## Silver-doped crystals: change in volume per atom and distance to the site's neighbours

Using UPET 0.3.1 with PET-MAD-S 1.6+D3(BJ), we computed the change in volume per atom and distance to the site's neighbours of 7 silver-doped crystals. The results are listed in the table.

<table>
<tr><th>crystal</th><th>crystal structure</th><th>defect</th><th>change in volume (%)</th><th>mean distance to neighbours (Å)</th></tr>
<tr><td>Cu3PSe4</td><td>Pmn2_1</td><td>Ag-doped, cell of 32 atoms</td><td>1.692</td><td>2.606</td></tr>
<tr><td>GaCuTe2</td><td>I-42d</td><td>Ag-doped, cell of 40 atoms</td><td>1.187</td><td>2.728</td></tr>
<tr><td>CdCu2GeS4</td><td>Pmn2_1</td><td>Ag-doped, cell of 32 atoms</td><td>−0.474</td><td>2.519</td></tr>
<tr><td>ZnHg2Te3</td><td>C2</td><td>Ag-doped, cell of 24 atoms</td><td>−2.680</td><td>2.721</td></tr>
<tr><td>Li2AlGaO4</td><td>C222_1</td><td>Ag-doped, cell of 32 atoms</td><td>3.696</td><td>2.294</td></tr>
<tr><td>Au2P3</td><td>C2/m</td><td>Ag-doped, cell of 30 atoms</td><td>0.250</td><td>2.396</td></tr>
<tr><td>InCuTe2</td><td>I-42d</td><td>Ag-doped, cell of 32 atoms</td><td>1.471</td><td>2.745</td></tr>
</table>

Ag-doped Li2AlGaO4 had the largest change in volume per atom of all the crystals, 3.696 %, whereas the change in volume per atom of Ag-doped ZnHg2Te3 was the smallest, −2.680 %. The distance to the site's neighbours and the change in volume per atom did not appear to be related in any clear way. Ag-doped GaCuTe2 and Ag-doped ZnHg2Te3 had almost the same distance to the site's neighbours (2.728 Å and 2.721 Å), but their change in volume per atom differed clearly, at 1.187 % and −2.680 %.